This table holds calculated formation energy, volume per atom and band gap for 10 crystals of space group P2_1/m. The method is PBEsol, and the program is VASP.

```
crystal   formation energy (eV/atom)  volume per atom (Å³)  band gap (eV)
Cs2HfS3                       -1.471                 28.48           1.45
Ba2HI2F                       -2.209                 27.54           3.24
Pt2TeS                        -0.323                 20.29           0.00
CuAu2Sn                       -0.068                 17.20           0.00
MnMoS3                        -0.753                 16.84           0.00
CsAsH2O4                      -1.447                 15.64           3.92
ZrTi3Si4                      -0.871                 15.26           0.00
Si2PbN4                       -0.375                 12.96           0.94
AlCo2Ni                       -0.211                 11.08           0.00
LuAlO3                        -3.330                 11.02           3.72
```

Cs2HfS3 and CsAsH2O4 have nearly the same formation energy, -1.471 eV/atom and -1.447 eV/atom, but clearly different band gaps: 1.45 eV against 3.92 eV. Crystals with a higher formation energy mostly have a smaller band gap. CsAsH2O4 and Ba2HI2F go against this. CsAsH2O4 has the higher formation energy, -1.447 eV/atom to -2.209 eV/atom, while its band gap of 3.92 eV is larger than the 3.24 eV of Ba2HI2F.